Calculations with PBE in GPAW were carried out for 11 crystals of 5 elements, and the resulting maximum atomic spin moment, formation energy and band gap are collected in the table.

| crystal | max. spin moment of an atom (μB) | formation energy (eV/atom) | band gap (eV) |
|---|---|---|---|
| LaTiRuSnO6 (F-43m) | 0.8 | -2.113 | 0.000 |
| Mn2CoCuGeSn (P-6m2) | 3.0 | 0.039 | 0.000 |
| HfTaNbVO8 (Cmm2) | 2.1 | -2.765 | 0.000 |
| MnCu2SnSe2S2 (Fmm2) | 4.0 | -0.361 | 0.000 |
| SrZrTiFeO6 (F-43m) | 3.4 | -2.439 | 0.000 |
| YMn6Si2Ge2Sn2 (P6/mmm) | 2.1 | -0.248 | 0.000 |
| Fe2PbAs2H2O10 (C2/m) | 3.9 | -1.135 | 0.000 |
| KTaFeBiO6 (P4mm) | 3.6 | -1.560 | 0.000 |
| BaSrCrBiSe6 (F-43m) | 2.4 | -0.766 | 0.000 |
| Ta2NbV2CrC4 (Pm) | 0.3 | -0.447 | 0.000 |
| TaFeGePbO6 (F-43m) | 4.0 | -1.537 | 0.237 |

Within this table, band gap cannot be predicted from formation energy in any evident way. Averaged over the 6 crystals that contain oxygen, the formation energy comes to -1.925 eV/atom, while the other crystals give a mean of -0.357 eV/atom.